## Calculated volume per atom, density of states near the Fermi level, lattice parameter b and lattice parameter c for crystals of space group Pmmm

This table lists volume per atom, density of states near the Fermi level, lattice parameter b and lattice parameter c for 6 crystals of space group Pmmm, all calculated with SOGGA in VASP 6.6.1.

```
crystal,volume per atom (Å³),DOS within 0.2 eV of the Fermi level (states/eV per atom),b (Å),c (Å)
HfTa3C4,11.16,0.312,4.4725,6.3236
ZrTa3C4,11.27,0.320,4.4870,6.3474
TiTa3C4,10.66,0.330,4.4058,6.2213
Ta3MoC4,10.71,0.384,4.4174,6.2245
Al4CoNi2Ir,12.03,0.451,5.7627,5.7770
Al4CoNi2Cu,11.83,0.476,5.7185,5.8113
```

Of all the crystals listed, Al4CoNi2Cu comes out with the highest density of states near the Fermi level, 0.476 states/eV per atom, while HfTa3C4 has the lowest, 0.312 states/eV per atom. Crystals with a larger lattice parameter c mostly have a lower density of states near the Fermi level. ZrTa3C4 and HfTa3C4 don't follow the trend. The lattice parameter c of ZrTa3C4 is 6.3474 Å, that of HfTa3C4 6.3236 Å, yet ZrTa3C4 has the higher density of states near the Fermi level: 0.320 states/eV per atom against 0.312 states/eV per atom.